## Crystals of space group P-3m1 compared by formation energy, density and mean nearest-neighbour distance

Here we compare formation energy, density and mean nearest-neighbour distance for 10 crystals of space group P-3m1. The values come from calculations with rVV10, run in the unnamed plane-wave code. The mean atomic mass is not a calculated result. It follows from the formula.

```json
[
  {"crystal": "Ba2Bi2Te5", "mean atomic mass (u)": 147.8, "formation energy (eV/atom)": -0.63, "density (g/cm³)": 6.107, "mean nearest-neighbour distance (Å)": 3.295},
  {"crystal": "Sr2Bi2Te5", "mean atomic mass (u)": 136.8, "formation energy (eV/atom)": -0.61, "density (g/cm³)": 5.947, "mean nearest-neighbour distance (Å)": 3.216},
  {"crystal": "Ca2Bi2Te5", "mean atomic mass (u)": 126.2, "formation energy (eV/atom)": -0.59, "density (g/cm³)": 5.768, "mean nearest-neighbour distance (Å)": 3.130},
  {"crystal": "Ga2GeBi2S7", "mean atomic mass (u)": 71.2, "formation energy (eV/atom)": -0.48, "density (g/cm³)": 5.200, "mean nearest-neighbour distance (Å)": 2.652},
  {"crystal": "ZrHf3S8", "mean atomic mass (u)": 73.6, "formation energy (eV/atom)": -1.70, "density (g/cm³)": 5.361, "mean nearest-neighbour distance (Å)": 2.574},
  {"crystal": "ReSn2S6", "mean atomic mass (u)": 68.4, "formation energy (eV/atom)": -0.38, "density (g/cm³)": 5.207, "mean nearest-neighbour distance (Å)": 2.552},
  {"crystal": "NbMo2Sn2S10", "mean atomic mass (u)": 56.2, "formation energy (eV/atom)": -0.64, "density (g/cm³)": 4.489, "mean nearest-neighbour distance (Å)": 2.525},
  {"crystal": "InHgB2C2", "mean atomic mass (u)": 60.2, "formation energy (eV/atom)": 0.40, "density (g/cm³)": 7.527, "mean nearest-neighbour distance (Å)": 2.032},
  {"crystal": "NaHgB2C2", "mean atomic mass (u)": 44.9, "formation energy (eV/atom)": 0.15, "density (g/cm³)": 6.329, "mean nearest-neighbour distance (Å)": 1.988},
  {"crystal": "ScBN2", "mean atomic mass (u)": 20.9, "formation energy (eV/atom)": -0.17, "density (g/cm³)": 3.400, "mean nearest-neighbour distance (Å)": 1.857}
]
```

Mean nearest-neighbour distance and mean atomic mass tend to move together. Where the mean nearest-neighbour distance is larger, the mean atomic mass is mostly higher. Not every crystal fits. Ga2GeBi2S7 has a larger mean nearest-neighbour distance than ZrHf3S8 (2.652 Å against 2.574 Å), but a lower mean atomic mass (71.2 u against 73.6 u). Consider the series Ca2Bi2Te5 3.130 Å, Sr2Bi2Te5 3.216 Å, Ba2Bi2Te5 3.295 Å. One element moves down a group, and the mean nearest-neighbour distance increases each time. Compare the two ends. Ba2Bi2Te5 shows the largest mean nearest-neighbour distance, 3.295 Å. ScBN2 shows the smallest mean nearest-neighbour distance, 1.857 Å.